Calculated volume per atom, degree of spin polarisation near the Fermi level and maximum atomic spin moment for crystals that contain cobalt

Below are 9 crystals that contain cobalt. Their volume per atom, degree of spin polarisation near the Fermi level and maximum atomic spin moment come from PBEsol calculations carried out in VASP 6.6.1.

```
crystal,structure,volume per atom (Å³),degree of spin polarisation (%),max. spin moment of an atom (μB)
Fe3Co2Pd,P-3m1,11.8,75.02,2.7
Fe5Co2,Fmmm,10.9,14.63,2.4
Fe4Co,I4/m,11.0,18.37,2.4
CoNi2O3,P-3m1,8.8,38.05,2.2
CrCo2Si,Heusler,10.8,95.73,2.0
CoCu3,Cmme,11.2,48.32,1.7
MnCoB2,I-4m2,7.8,34.85,1.5
Co2ReGe,Heusler,12.2,45.74,1.0
Co2WSi,Heusler,11.8,45.18,0.4
```

Fe3Co2Pd has the largest maximum atomic spin moment in the table, 2.7 μB, and Co2WSi the smallest, 0.4 μB. Knowing the maximum atomic spin moment of a crystal in this table says little about its volume per atom. Averaged over the 3 crystals that contain iron, the maximum atomic spin moment is 2.5 μB. For the remaining crystals the mean is 1.5 μB.